Crystals that contain zirconium: density and mean nearest-neighbour distance

We calculated the density and mean nearest-neighbour distance of 9 crystals that contain zirconium with PET-MAD-S 1.6, using UPET. The results are summarized in the table. The mean atomic mass is not a result of the calculations. It follows directly from the formula.

| crystal | structure | density (g/cm³) | mean atomic mass (u) | mean nearest-neighbour distance (Å) |
|---|---|---|---|---|
| ZrZnF6 | R-3 | 3.848 | 34 | 2.01 |
| Zr5SiN6 | C2/m | 6.862 | 47 | 2.14 |
| ZrTi2MoC4 | P2/m | 6.316 | 41 | 2.19 |
| RbKZrF6 | P-3m1 | 3.695 | 37 | 2.19 |
| Zr3HfC4 | P4/mmm | 7.984 | 63 | 2.34 |
| Zr2HfNbS8 | C222 | 4.348 | 59 | 2.49 |
| ZrHf2TiCu4Si8 | I4mm | 6.836 | 61 | 2.51 |
| Zr3Ru2WSi3 | Amm2 | 8.510 | 83 | 2.58 |
| ZrAs | P6_3/mmc | 6.709 | 83 | 2.71 |

- Among these crystals, ZrAs has the largest mean nearest-neighbour distance (2.71 Å) and ZrZnF6 the smallest (2.01 Å).
- In most cases, a crystal whose mean atomic mass is higher also has a larger mean nearest-neighbour distance.
- Compare Zr5SiN6 with RbKZrF6: the mean atomic mass is 47 u for Zr5SiN6 and 37 u for RbKZrF6, so Zr5SiN6 has the higher mean atomic mass. Its mean nearest-neighbour distance, however, is smaller, 2.14 Å against 2.19 Å.